# Films with (010) faces compared by ionisation energy and mean nearest-neighbour distance

The table lists the ionisation energy and mean nearest-neighbour distance of 10 films with (010) faces. All values were calculated with LDA in VASP 6.6.1.

```
crystal          crystal structure    film  ionisation energy (eV)  mean nearest-neighbour distance (Å)
SiO2(010)                       Cc  12.8 Å                     6.6                                 1.58
Si2N2O(010)                 Cmc2_1   8.2 Å                     6.8                                 1.64
Na2SO4(010)                   Fddd   9.5 Å                     6.9                                 1.72
SiGeSnN4(010)               P2_1/m   4.7 Å                     6.0                                 1.77
ZrO2(010)                   P2_1/c   5.2 Å                     4.0                                 1.97
Li3Zn2SbO6(010)               C2/m   9.0 Å                     6.0                                 1.98
TaSeN(010)                  P2_1/c   5.7 Å                     6.2                                 2.13
ZnCdHgS3(010)                 Imm2   4.0 Å                     5.8                                 2.33
AlIn2SbAs2(010)               Imm2   4.3 Å                     4.9                                 2.54
Sb4Te3S3(010)                 C2/m   8.1 Å                     5.1                                 2.58
```

Na2SO4(010) has the highest ionisation energy in the table, at 6.9 eV. ZrO2(010) has the lowest, at 4.0 eV. The mean nearest-neighbour distance tends to fall as the ionisation energy rises. Some crystals do not follow this.

Compare ZnCdHgS3(010) with ZrO2(010). The ionisation energy of ZnCdHgS3(010) is higher, at 5.8 eV versus 4.0 eV. Its mean nearest-neighbour distance, at 2.33 Å versus 1.97 Å, is larger all the same. The 3 crystals that contain silicon have a mean ionisation energy of 6.5 eV. The others have a mean of 5.6 eV.